### Calculated band gaps of crystals of space group Amm2 that contain tin

For 7 crystals of space group Amm2 that contain tin, the band gaps were calculated with LDA using Quantum ESPRESSO, and the results are collected in the following table. All calculations start from structures relaxed earlier with r2SCAN. The mean atomic mass follows from the chemical formula alone and is not a result of the calculations.

```
crystal,band gap (eV),mean atomic mass (u)
Ni8Si6GeSn,0.0,52
KYSn2O6,1.4,46
SnPbO3,1.1,75
ZrSnPb2O6,2.3,72
KSnI2Br,0.6,98
TiSnO3,1.3,43
ZrHf6SnO16,3.9,64
```

Of all the entries, ZrHf6SnO16 reaches the largest band gap and Ni8Si6GeSn the smallest band gap, at 3.9 eV and 0.0 eV respectively. No clear relation between band gap and mean atomic mass appears in this table.